For 9 crystals of space group P2_1/m that contain tellurium, the following table gives the lattice parameter b, density and lattice parameter a. These values come from calculations with rev-vdW-DF2, carried out in CP2K. While the other values are calculated, the mean atomic mass simply follows from the chemical formula of each crystal.

```
crystal    b (Å)  mean atomic mass (u)  density (g/cm³)   a (Å)
Pb2TeSe     4.55                155.24            7.760  9.0795
Sn2TeSe     4.40                111.00            5.828  9.3537
Ge2TeSe     4.10                 87.96            5.430  9.0525
NbBiTe4     3.81                135.38            7.168  6.8383
TiSnTeSe3   3.76                 88.52            5.577  6.6524
ZrTiTeSe3   3.70                 83.93            5.567  6.4254
HfTiTeSe3   3.70                 98.48            6.552  6.4187
ReMoTe4     3.52                132.09            8.286  6.3195
TiMoTeSe3   3.47                 84.72            6.190  6.2319
```

The lattice parameter b ranges from 3.47 Å for TiMoTeSe3 up to 4.55 Å for Pb2TeSe, so these two crystals mark the smallest and the largest lattice parameter b in the table. On the whole, the lattice parameter b and the lattice parameter a rise together: where the lattice parameter b is larger, the lattice parameter a is mostly larger too, with some exceptions. A counterexample is provided by Pb2TeSe, whose lattice parameter b of 4.55 Å is larger than the 4.40 Å of Sn2TeSe, while its lattice parameter a (9.0795 Å) is nevertheless smaller than the 9.3537 Å of Sn2TeSe. Among the crystals in the table, 4 contain titanium. Their mean lattice parameter b is 3.66 Å, whereas the mean for the others is 4.08 Å.